## Substitution energy, distance to the site's neighbours and change in volume per atom for a set of point defects in crystals that contain zirconium

This table covers 16 point defects in crystals that contain zirconium. Its columns show the substitution energy, distance to the site's neighbours and change in volume per atom. Each value is the result of a calculation with PET-MAD-S 1.6, done in UPET.

| crystal | crystal structure | defect | substitution energy (eV) | mean distance to neighbours (Å) | change in volume (%) |
|---|---|---|---|---|---|
| ZrMo2 | cubic Laves | W-doped, cell of 24 atoms | 1.452 | 3.127 | −2.35 |
| Zr6AlSn | Pm-3 | Ge-doped, cell of 32 atoms | −0.523 | 3.106 | −0.35 |
| ZrV2 | cubic Laves | Mo-doped, cell of 24 atoms | −0.118 | 2.998 | −2.25 |
| ZrCuSiAs | P4/nmm | Nb-doped, cell of 32 atoms | 1.205 | 2.736 | −1.09 |
| ZrTiSi4 | Amm2 | Mo-doped, cell of 30 atoms | 1.075 | 2.666 | −0.32 |
| ZrHf2C3 | P-3m1 | P-doped, cell of 24 atoms | 0.051 | 2.482 | 3.24 |
| ZrHf2CN2 | P3m1 | S-doped, cell of 24 atoms | 0.548 | 2.445 | 3.16 |
| ZrHfTiN3 | P3m1 | Pb-doped, cell of 24 atoms | 6.852 | 2.426 | 3.73 |
| Zr3VC4 | Pm-3m | Ta-doped, cell of 32 atoms | −1.454 | 2.329 | 0.73 |
| Zr3InN2 | P6_3/mmc | B-doped, cell of 36 atoms | 2.031 | 2.320 | 1.10 |
| ZrHfCN | P4/mmm | Ti-doped, cell of 32 atoms | 0.357 | 2.292 | −0.82 |
| ZrN | rock salt | C-doped, cell of 32 atoms | 1.384 | 2.276 | 0.47 |
| Zr2Ti3N5 | R-3m | Hf-doped, cell of 40 atoms | −0.040 | 2.232 | −0.21 |
| ZrHfN2 | P-3m1 | V-doped, cell of 32 atoms | 1.817 | 2.227 | −1.46 |
| ZrVN2 | P-3m1 | Ti-doped, −4.5% biaxial strain in the (0001) plane, cell of 36 atoms | −1.065 | 2.224 | −0.71 |
| ZrTiN2 | P-6m2 | Nb-doped, cell of 36 atoms | 0.958 | 2.220 | −0.71 |

The distance to the site's neighbours ranges from 2.220 Å for Nb-doped ZrTiN2 up to 3.127 Å for W-doped ZrMo2. Does the distance to the site's neighbours follow the change in volume per atom here? Not in any clear way.

These are neutral defects. The energies count atoms as coming from, or going to, the pure elements.